### Films that contain indium: ionisation energy, electron affinity and band gap

Set out below are the ionisation energy, electron affinity and band gap of 7 films that contain indium. Every value was calculated with SIESTA, using LDA. The calculations start from structures that had been relaxed with PBEsol.

```
crystal	crystal structure	film	ionisation energy (eV)	electron affinity (eV)	band gap (eV)
InAlN2(100)	Pna2_1	5.7 Å	5.68	4.31	1.369
InCu3O2(0001)	R-3m	6.5 Å	5.01	4.09	0.916
InSb(110)	zinc blende	11.5 Å	4.62	4.02	0.597
InTlS2(11-20)	P6_3/mmc	5.7 Å	4.91	3.98	0.930
InBAs2(11-20)	R3m	5.7 Å	4.36	3.94	0.423
InTlSe2(101)	I4/mcm	7.8 Å	5.05	3.77	1.277
YInTeSe(11-20)	R3m	6.3 Å	4.47	3.35	1.125
```

The extremes of band gap are found in InAlN2(100) (1.369 eV) and InBAs2(11-20) (0.423 eV). The ionisation energy and the band gap broadly rise together: where the one is higher, the other is usually larger as well. Compare InCu3O2(0001) with YInTeSe(11-20): the ionisation energy is higher for InCu3O2(0001) (5.01 eV, against 4.47 eV), whereas the band gap is smaller (0.916 eV, against 1.125 eV).